Calculated band gaps of crystals that contain barium

For this exercise we take 11 crystals that contain barium and tabulate their band gaps, values that were calculated with PBE using GPAW. Before these calculations, the structures were relaxed with PBEsol, a different method. The mean atomic mass in the table is not a result of the calculations but follows directly from the formula.

```
crystal      structure  band gap (eV)  mean atomic mass (u)
BaSi6N8           Imm2           3.27                  27.9
BaSrZrTiO6      P4_2/m           2.47                  46.0
Ba2TiO4         I4/mmm           1.85                  55.2
Ba3HfTi2O9      P4/mmm           1.83                  55.3
Ba2HfTiO6         Pmm2           2.41                  59.7
Ba2CaWS6          I4/m           0.35                  69.1
BaCl2             Pnma           5.03                  69.4
BaZrPCl            R3m           0.00                  73.7
BaGa4           I4/mmm           0.00                  83.2
BaZrSe3       P6_3/mmc           0.00                  93.1
Ba3SrHg2Bi4         Cm           0.00                 173.7
```

The band gap and the mean atomic mass tend to move in opposite directions: where the band gap is larger, the mean atomic mass is usually lower. BaCl2 and Ba2TiO4 go against this tendency. BaCl2 has the larger band gap (5.03 eV against 1.85 eV), yet its mean atomic mass is higher: 69.4 u against 55.2 u.

Whether every crystal in the list can be made is not something these calculations reveal, and some of them exist only on paper.